Given: the mean nearest-neighbour distance, density of states near the Fermi level and work function of 8 single layers, as calculated with PBEsol in GPAW 26.7.0.

```
crystal   mean nearest-neighbour distance (Å)  DOS within 0.2 eV of the Fermi level (states/eV per atom)  work function (eV)
FeRhO4                                  1.899                                                        0.9                 7.0
NbWO4                                   2.023                                                        0.3                 7.2
Pt2WS6                                  2.385                                                        0.6                 5.0
TiSnS4                                  2.459                                                        0.1                 6.3
HfNbS4                                  2.479                                                        0.4                 5.5
WAsBr                                   2.583                                                        0.2                 4.4
TiVTe4                                  2.700                                                        0.6                 4.8
CoBi2Te4                                2.842                                                        0.4                 4.1
```

In this table, mean nearest-neighbour distance and density of states near the Fermi level show no clear relation. At 0.9 states/eV per atom, the density of states near the Fermi level of FeRhO4 is the highest. At 0.1 states/eV per atom, that of TiSnS4 is the lowest.